We calculated the longitudinal speed of sound, transverse speed of sound and mean nearest-neighbour distance of 8 crystals of space group Pa-3 with PBE+D3(BJ) in VASP. The table reports the results.

\begin{tabular}{lrrr}
\hline
crystal & longitudinal speed of sound (km/s) & transverse speed of sound (km/s) & mean nearest-neighbour distance (Å) \\
\hline
ZrTe2 & 3.825 & 1.753 & 2.90 \\
ZrSe2 & 4.616 & 2.150 & 2.70 \\
HfSe2 & 4.115 & 2.013 & 2.68 \\
NiTe2 & 4.105 & 2.124 & 2.60 \\
HfS2 & 5.011 & 2.466 & 2.55 \\
RuSe2 & 5.912 & 3.493 & 2.47 \\
PtAs2 & 5.061 & 2.914 & 2.45 \\
TiS2 & 6.742 & 3.266 & 2.44 \\
\hline
\end{tabular}

- The mean nearest-neighbour distance ranges from 2.44 Å for TiS2 to 2.90 Å for ZrTe2.
- As a rule, a larger mean nearest-neighbour distance goes with a lower longitudinal speed of sound, though the rule need not hold for every pair.
- The tendency does not hold for ZrSe2 and NiTe2. Although the mean nearest-neighbour distance is larger for ZrSe2, at 2.70 Å compared with 2.60 Å, its longitudinal speed of sound of 4.616 km/s is higher than the 4.105 km/s of NiTe2.
- Similar mean nearest-neighbour distances need not mean similar longitudinal speeds of sound. For PtAs2 and TiS2 the mean nearest-neighbour distance is 2.45 Å and 2.44 Å, while the longitudinal speed of sound is 5.061 km/s and 6.742 km/s.